# Table of band gap and effective hole mass for crystals that contain caesium

Here we list band gap and effective hole mass for 7 crystals that contain caesium. The calculations used r2SCAN and were run in GPAW 26.7.0. The mean atomic mass is not a calculated result. It follows from the formula. Not all of these crystals may be possible to make. Calculations of this kind do not show this. Some exist only on paper.

```
crystal             band gap (eV)  hole mass (mₑ)  mean atomic mass (u)
CsKScAgCl6 (F-43m)           3.57            0.94                 53.75
CsGeF3 (R3c)                 4.73            1.30                 52.51
CsRbPt3S4 (Cmcm)             1.74            1.22                103.54
CsKPtC2 (P2/m)               0.81            0.42                 78.22
CsPbHCO3 (P-6m2)             1.43            0.19                 57.30
Cs3IBr2 (P-6m2)              4.27            2.56                114.24
CsKSn4Cl10 (I422)            3.29            1.72                 62.58
```

The table shows a trend. Where the effective hole mass is larger, the band gap is mostly larger. One exception is CsRbPt3S4. It has a larger effective hole mass than CsKScAgCl6 (1.22 mₑ against 0.94 mₑ), but its band gap is smaller (1.74 eV against 3.57 eV). The largest effective hole mass belongs to Cs3IBr2 (2.56 mₑ). The smallest effective hole mass belongs to CsPbHCO3 (0.19 mₑ).